Below, 8 crystals that contain hafnium are compared by their density and density of states near the Fermi level. Every entry is a calculated result, obtained with PBEsol in VASP.

```
crystal              density (g/cm³)  DOS within 0.2 eV of the Fermi level (states/eV per atom)
Ba2ZrHfAs4 (P4mm)              5.871                                                       0.07
HfNi2 (I4/mmm)                12.043                                                       0.75
Hf2TiCN2 (I4mm)               11.148                                                       0.31
HfCoPdSi2 (Cmme)               9.390                                                       0.58
Ca3Hf3Si2C2 (P-4m2)            6.463                                                       0.48
HfTi5C2N2 (C2)                 6.633                                                       0.75
Hf4Sn2CN (P-3m1)              12.240                                                       0.35
Ba3Hf3Al2 (P-4m2)              7.479                                                       1.24
```

The density ranges from 5.871 g/cm³ for Ba2ZrHfAs4 to 12.240 g/cm³ for Hf4Sn2CN. Knowing the density of states near the Fermi level of a crystal in this table says little about its density.